Density and mean nearest-neighbour distance across a set of crystals of space group R-3

Each row of the table is one of 14 crystals of space group R-3, and the columns give the density and mean nearest-neighbour distance. These values were obtained by calculation with r2SCAN in the unnamed code.

<table>
<tr><th>crystal</th><th>density (g/cm³)</th><th>mean nearest-neighbour distance (Å)</th></tr>
<tr><td>Sc2O3</td><td>3.7</td><td>2.058</td></tr>
<tr><td>Al2O3</td><td>3.8</td><td>1.846</td></tr>
<tr><td>NbGaBr6</td><td>4.2</td><td>2.597</td></tr>
<tr><td>MgNiO3</td><td>4.7</td><td>1.884</td></tr>
<tr><td>ScInO3</td><td>5.7</td><td>2.078</td></tr>
<tr><td>La2ScAlO6</td><td>6.1</td><td>2.032</td></tr>
<tr><td>CdSnO3</td><td>7.1</td><td>2.087</td></tr>
<tr><td>Ba2BiSbO6</td><td>7.4</td><td>2.186</td></tr>
<tr><td>La2HfPbO6</td><td>7.8</td><td>2.188</td></tr>
<tr><td>Y3Pd4</td><td>8.0</td><td>2.849</td></tr>
<tr><td>HfPdO3</td><td>8.8</td><td>2.066</td></tr>
<tr><td>La3Au4</td><td>11.1</td><td>3.031</td></tr>
<tr><td>Zr3Au4</td><td>12.9</td><td>2.797</td></tr>
<tr><td>Ta6Nb</td><td>15.5</td><td>2.849</td></tr>
</table>

The largest mean nearest-neighbour distance belongs to La3Au4 (3.031 Å), the smallest to Al2O3 (1.846 Å). In this table, mean nearest-neighbour distance and density tend to move in the same direction, with a larger mean nearest-neighbour distance in most cases pairing with a higher density. Not every pair follows this rule. NbGaBr6 has a larger mean nearest-neighbour distance than HfPdO3 (2.597 Å against 2.066 Å), yet its density is lower: 4.2 g/cm³ against 8.8 g/cm³.